Computed density, bulk modulus, mean nearest-neighbour distance and Young's modulus of crystals that contain silicon

Calculations with SIESTA at the vdW-DF-C09 level supply the density, bulk modulus, mean nearest-neighbour distance and Young's modulus of the 12 crystals that contain silicon assembled in the table.

\begin{tabular}{lrrrrr}
\hline
crystal & structure & density (g/cm³) & bulk modulus (GPa) & mean nearest-neighbour distance (Å) & Young's modulus (GPa) \\
\hline
CdMoSiO6 & P312 & 5.49 & 148.80 & 1.8717 & 150.29 \\
CaSiF6 & Fm-3m & 2.48 & 69.47 & 1.7786 & 73.21 \\
Si2GeSn & P-4m2 & 4.16 & 66.96 & 2.4932 & 107.00 \\
MnAlCoSi & F-43m & 6.33 & 215.68 & 2.4319 & 304.45 \\
NaSr2SiI & P4mm & 2.93 & 19.75 & 2.9926 & 20.98 \\
HfPtSi & half-Heusler & 11.99 & 183.08 & 2.6237 & 189.46 \\
Cd2Si & antifluorite & 6.42 & 66.22 & 2.7695 & 49.76 \\
Si2CO6 & C2 & 3.05 & 96.41 & 1.5004 & 142.91 \\
Fe3Si & Cu3Au type & 7.31 & 233.08 & 2.5045 & 179.33 \\
Ni3Si & Cu3Au type & 8.12 & 229.92 & 2.4533 & 285.58 \\
SiGe & zinc blende & 3.82 & 77.40 & 2.4221 & 135.07 \\
SiO2 & I4\_1/amd & 3.80 & 228.31 & 1.7757 & 368.68 \\
\hline
\end{tabular}

NaSr2SiI has the lowest Young's modulus in the table, 20.98 GPa, whereas that of SiO2, 368.68 GPa, is the highest. In most of these crystals a higher bulk modulus is matched by a higher Young's modulus, although this holds as a tendency rather than a rule. A counterexample is provided by Fe3Si, whose bulk modulus is higher than that of MnAlCoSi (233.08 GPa against 215.68 GPa) while its Young's modulus is lower (179.33 GPa against 304.45 GPa).